Below are 7 crystals with the zinc-blende structure with their elastic constant C12 and lattice parameter a. All values were calculated with PW91 in SIESTA 5.4.2.

| crystal | C12 (GPa) | a (Å) |
|---|---|---|
| MgO | 97 | 4.6307 |
| InN | 95 | 5.0901 |
| CdO | 93 | 5.1430 |
| CdS | 49 | 5.8958 |
| CdSe | 42 | 6.1616 |
| CdTe | 36 | 6.6184 |
| GeSn | 30 | 6.2493 |

The elastic constant C12 ranges from 30 GPa for GeSn up to 97 GPa for MgO. The table suggests that the lattice parameter a tends to be smaller in crystals whose elastic constant C12 is higher, at least as a rule. CdTe goes against this: its elastic constant C12 is higher than that of GeSn (36 GPa against 30 GPa), yet its lattice parameter a is larger (6.6184 Å against 6.2493 Å).